The table below lists the effective electron mass, formation energy and minimum direct gap of 9 crystals that contain tin, as calculated with rev-vdW-DF2 in VASP 6.6.1.

```json
[
  {"crystal": "Sn3Bi6Te11Se", "structure": "Cm", "electron mass (mₑ)": 0.12, "formation energy (eV/atom)": -0.26, "minimum direct gap (eV)": 0.38},
  {"crystal": "Ge3SnSe3S", "structure": "R3m", "electron mass (mₑ)": 0.18, "formation energy (eV/atom)": -0.32, "minimum direct gap (eV)": 0.35},
  {"crystal": "PtSnSe2S2", "structure": "P2/m", "electron mass (mₑ)": 0.33, "formation energy (eV/atom)": -0.43, "minimum direct gap (eV)": 0.52},
  {"crystal": "PtSn2SeS5", "structure": "P3m1", "electron mass (mₑ)": 0.38, "formation energy (eV/atom)": -0.46, "minimum direct gap (eV)": 1.19},
  {"crystal": "GeSnBi4S8", "structure": "C2/m", "electron mass (mₑ)": 0.22, "formation energy (eV/atom)": -0.46, "minimum direct gap (eV)": 0.59},
  {"crystal": "PtSn4S10", "structure": "P-3m1", "electron mass (mₑ)": 0.49, "formation energy (eV/atom)": -0.50, "minimum direct gap (eV)": 1.45},
  {"crystal": "GeSnI2Br2", "structure": "R3m", "electron mass (mₑ)": 0.36, "formation energy (eV/atom)": -0.81, "minimum direct gap (eV)": 1.73},
  {"crystal": "Sn3PbO4", "structure": "Cm", "electron mass (mₑ)": 0.31, "formation energy (eV/atom)": -1.31, "minimum direct gap (eV)": 1.53},
  {"crystal": "BaSnCl4", "structure": "R-3m", "electron mass (mₑ)": 0.74, "formation energy (eV/atom)": -1.94, "minimum direct gap (eV)": 3.80}
]
```

Of the crystals listed, BaSnCl4 has the largest effective electron mass, at 0.74 mₑ, and Sn3Bi6Te11Se the smallest, at 0.12 mₑ. As a rule, the crystals with the larger minimum direct gap are also those with the larger effective electron mass. GeSnI2Br2 and PtSn4S10 run against this tendency. Although GeSnI2Br2 has the larger minimum direct gap (1.73 eV, compared with 1.45 eV for PtSn4S10), its effective electron mass of 0.36 mₑ is smaller than the 0.49 mₑ of PtSn4S10. Sn3PbO4 and PtSn2SeS5 constitute a further counterexample. The larger minimum direct gap is obtained for Sn3PbO4, at 1.53 eV compared with 1.19 eV for PtSn2SeS5. Nevertheless, the effective electron mass of Sn3PbO4 (0.31 mₑ) is smaller than the 0.38 mₑ calculated for PtSn2SeS5. Averaged over the 4 crystals that contain selenium, the effective electron mass is 0.25 mₑ, and averaged over the others, 0.42 mₑ.